Band gaps for a set of crystals that contain germanium

In the table below are the band gaps of 10 crystals that contain germanium. These values were not taken from elsewhere but calculated by us with MS2 in GPAW. The geometries entering these calculations come from an earlier relaxation with PBEsol. The mean atomic mass depends only on the formula, so it is not an outcome of the calculations.

```
crystal    structure  band gap (eV)  mean atomic mass (u)
Pt4SiGe3          Pm          0.000                 128.3
TiTaGe2         Pmm2          0.000                  93.5
HfSiGe          F222          0.000                  93.1
Si2Ge2SnC       P3m1          0.000                  55.4
V2GeSnH2        Pmm2          0.000                  49.2
GeS2           I-42d          2.886                  45.6
Si3Ge            R3m          0.952                  39.2
ZrGeO4        I4_1/a          4.347                  38.0
Si5Ge           C2/m          0.746                  35.5
GeO2          P3_121          3.809                  34.9
```

On average, the band gap is 0.340 eV among the 5 crystals that contain silicon, compared with 2.208 eV among the rest of the table. As the band gap becomes larger, the mean atomic mass generally becomes lower, though a few crystals may depart from this pattern. The comparison between GeS2 and Si5Ge runs the other way. Although the band gap of GeS2 is larger, at 2.886 eV against 0.746 eV, its mean atomic mass is higher, at 45.6 u against 35.5 u.